## Effective electron mass and minimum optical phonon frequency for a set of crystals that contain lutetium

For 15 crystals that contain lutetium, we calculated effective electron mass and minimum optical phonon frequency with PBE, using VASP. The results are given in the following table.

```
crystal,electron mass (mₑ),min. optical phonon at Γ (cm⁻¹)
LuScO3 (P3m1),1.0,141.49
LaLuS3 (P2_1/m),0.6,53.02
Lu2BeP2S (P-6m2),0.6,12.41
Lu3CuTe2S3 (P-62m),0.5,16.50
KLuS2 (R-3m),0.5,93.87
LuYSe2F2 (R-3m),0.5,41.48
LuClO (P4/nmm),0.5,53.79
LuF3 (P-3m1),0.5,139.16
Lu2Si2O7 (C2/m),0.5,91.80
Lu3GaO6 (Cm),0.4,55.77
LuBiO3 (P3m1),0.4,77.76
Lu2O3 (P-3m1),0.4,100.82
RbLuSO (R3m),0.4,64.56
Lu3C2I (P-3m1),0.3,24.56
LuGaIn2O6 (P-6m2),0.2,58.66
```

Comparing the effective electron mass with the minimum optical phonon frequency across the table reveals no consistent pattern. The minimum optical phonon frequency ranges from 12.41 cm⁻¹ for Lu2BeP2S to 141.49 cm⁻¹ for LuScO3.